**Formation energies of crystals that contain lead**

We calculate the formation energies of 17 crystals that contain lead. We use RPA@r2SCAN and run the calculations in VASP 6.6.1. The table below shows the results. All structures are first relaxed with r2SCAN. Only then do we compute the values. No calculation gives the mean atomic mass. We take it from the formula.

```
crystal           structure  formation energy (eV/atom)  mean atomic mass (u)
SrPb2             CdI2 type                      -0.410                167.34
PbSe              CsCl type                      -0.410                143.09
Pb2Se3S                Fmm2                      -0.428                113.90
Sn2PbSe3              P-3m1                      -0.480                113.59
PbS2                 I4/mcm                      -0.503                 90.44
CdPbS2               P4/mmm                      -0.648                 95.93
Pb2SeS                 R-3m                      -0.671                131.36
PbS               rock salt                      -0.710                119.63
Zn2PbS3               P-3m1                      -0.725                 72.36
SnPbO3     cubic perovskite                      -1.593                 74.78
SrPbO3     cubic perovskite                      -1.803                 68.56
SiPb2O4              I4/mmm                      -1.832                 72.35
SrGe2PbO6             Fm-3m                      -2.005                 53.61
PbTiO3     cubic perovskite                      -2.471                 60.61
Ba2ZrPbO6             Fm-3m                      -2.769                 66.91
ZrAl2PbO6               R32                      -2.810                 44.84
Sc2ZrPbO6               R32                      -3.050                 48.43
```

The formation energy and the mean atomic mass tend to rise together. A higher formation energy usually goes with a higher mean atomic mass. An exception is Sn2PbSe3 against Pb2SeS. Its formation energy is higher (-0.480 eV/atom against -0.671 eV/atom), yet its mean atomic mass is lower (113.59 u against 131.36 u). PbS2 and PbS also break the trend. PbS2 has the higher formation energy, -0.503 eV/atom against -0.710 eV/atom. Yet its mean atomic mass is lower than that of PbS, 90.44 u against 119.63 u.